The following table holds the mean nearest-neighbour distance and net spin moment per atom of 9 films with (001) faces. Each value was obtained from a PBE calculation in VASP 6.6.1.

```
crystal      crystal structure                    film  mean nearest-neighbour distance (Å)  net moment per atom (μB)
NiWO4(001)                P2/c                   7.4 Å                                1.860                      0.33
ZnNiO2(001)                  –  8 Å, Zn at the surface                                2.104                      0.48
MnSi(001)                P2_13                   9.0 Å                                2.333                      0.78
NaTmO2(001)           I4_1/amd                   7.7 Å                                2.241                      0.50
CoCu2(001)              I4/mmm                  16.8 Å                                2.493                      0.55
FeMo2(001)                Fmmm                   6.4 Å                                2.578                      0.77
FeB(001)                     –   7 Å, B at the surface                                1.940                      0.72
Fe2Ru(001)                Fmmm                  12.4 Å                                2.499                      1.99
Fe(001)                    fcc                  14.0 Å                                2.461                      2.52
```

On the whole, the crystals with the larger net spin moment per atom are also those with the larger mean nearest-neighbour distance. The tendency does not hold for Fe(001) and FeMo2(001). Although the net spin moment per atom is larger for Fe(001), at 2.52 μB compared with 0.77 μB, its mean nearest-neighbour distance of 2.461 Å is smaller than the 2.578 Å of FeMo2(001).